The table lists the estimated Vickers hardness, longitudinal speed of sound, density and elastic constant C11 of 16 crystals that contain indium. All values were calculated with PET-OMat-S in UPET 0.3.1.

| crystal | structure | estimated Vickers hardness (GPa) | longitudinal speed of sound (km/s) | density (g/cm³) | C11 (GPa) |
|---|---|---|---|---|---|
| Al5In2N7 | I-4m2 | 14.1 | 8.00 | 4.6 | 320 |
| Al2Ga2InN5 | R3m | 14.4 | 7.47 | 5.2 | 307 |
| Al2InAsN2 | I-4m2 | 7.5 | 6.12 | 4.7 | 159 |
| Al4In2AsP5 | P3m1 | 5.9 | 6.01 | 3.4 | 126 |
| AlGa3InP5 | R3m | 6.6 | 5.84 | 3.8 | 136 |
| GaIn3N4 | P-43m | 9.9 | 5.75 | 6.5 | 181 |
| Al2InSbP2 | I-4m2 | 5.0 | 5.24 | 3.8 | 113 |
| Ga2InAsN2 | P3m1 | 6.0 | 5.01 | 5.9 | 147 |
| In3AsP2 | P-4m2 | 4.4 | 4.39 | 4.8 | 100 |
| In5As2N3 | I-4m2 | 4.2 | 4.36 | 6.1 | 124 |
| Ga2InAs3 | P3m1 | 4.7 | 4.32 | 5.1 | 99 |
| In8SbAs2P5 | R3m | 3.8 | 4.15 | 4.9 | 90 |
| AlGa2In3Sb6 | P31m | 3.2 | 3.64 | 5.2 | 70 |
| Ga2InSb3 | P6_3mc | 3.4 | 3.63 | 5.3 | 72 |
| Ga2InSb3 | I-4m2 | 3.4 | 3.62 | 5.3 | 73 |
| GaInSb2 | P3m1 | 3.2 | 3.55 | 5.3 | 68 |

Among the 6 crystals that contain nitrogen, the mean estimated Vickers hardness is 9.3 GPa. Among the others it is 4.4 GPa. In most cases, where the estimated Vickers hardness is higher, the elastic constant C11 is higher. Compare Ga2InAs3 and In5As2N3. Ga2InAs3 has the higher estimated Vickers hardness, 4.7 GPa against 4.2 GPa. Its elastic constant C11, 99 GPa, is still lower than the 124 GPa of In5As2N3.

Calculations of this kind do not show whether all of these crystals can be made. Some of them exist only on paper.